# Band gap and mean nearest-neighbour distance of crystals that contain oxygen

This table holds the calculated band gap and mean nearest-neighbour distance of 9 crystals that contain oxygen. The calculations were done in VASP 6.6.1 at the PBE level. The mean atomic mass in the table is not a calculated result. It follows directly from the formula.

| crystal | structure | band gap (eV) | mean atomic mass (u) | mean nearest-neighbour distance (Å) |
|---|---|---|---|---|
| Mg3ZnCdO5 | P2/m | 2.01 | 33 | 2.1460 |
| Ru3O8 | Cmmm | 0.00 | 39 | 1.8952 |
| Rb2Zr2O5 | P4/mmm | 1.99 | 48 | 2.2563 |
| Nb2BiSbO10 | Pm | 0.00 | 48 | 1.9596 |
| La2YAlO6 | P4/mmm | 1.88 | 49 | 2.1257 |
| TiNbW2O8 | Pmmm | 0.00 | 53 | 1.9902 |
| CdCuW2O8 | P2 | 0.00 | 56 | 1.9002 |
| KTaSO2 | P4/mmm | 0.81 | 57 | 2.2822 |
| SrHf2PbO6 | Amm2 | 3.48 | 75 | 2.1512 |

On the whole, a larger band gap tends to come with a larger mean nearest-neighbour distance. An exception: Mg3ZnCdO5 has a band gap of 2.01 eV and KTaSO2 one of 0.81 eV, so the band gap of Mg3ZnCdO5 is larger. Even so, the mean nearest-neighbour distance of Mg3ZnCdO5 (2.1460 Å) is smaller than that of KTaSO2 (2.2822 Å). The largest mean nearest-neighbour distance in the table belongs to KTaSO2, with 2.2822 Å, and the smallest to Ru3O8, with 1.8952 Å.